**Exercise: band gaps for a set of crystals that contain oxygen**

The band gaps of 10 crystals that contain oxygen appear in the table that follows. They come from calculations with SCAN, carried out in VASP 6.6.1. Before these calculations were made, each structure was relaxed using PBE. The mean atomic mass listed here is fixed by the formula and is not part of the computed data.

| crystal | structure | band gap (eV) | mean atomic mass (u) |
|---|---|---|---|
| CaCu3Os4O12 | Im-3 | 0.00 | 59 |
| SrLaNiO4 | Cmcm | 0.00 | 50 |
| Hf3WO8 | Cmmm | 0.00 | 71 |
| Te2SO9 | Cmmm | 0.00 | 36 |
| WMoO6 | P4/mmm | 0.16 | 47 |
| Hf2S3O | P2_1 | 1.57 | 78 |
| SrZrO3 | I4/mcm | 4.15 | 45 |
| SiGeO4 | P6_3mc | 4.74 | 27 |
| SiO2 | P4_32_12 | 5.98 | 20 |
| SiO2 | P6_222 | 6.05 | 20 |

As a general tendency, where the mean atomic mass is higher, the band gap is smaller. This does not hold for every pair. Although the mean atomic mass of Hf2S3O (78 u) is higher than that of Te2SO9 (36 u), the band gap of Hf2S3O is larger: 1.57 eV against 0.00 eV. Averaged over the 3 crystals that contain silicon, the band gap comes to 5.59 eV, compared with 0.84 eV for the rest.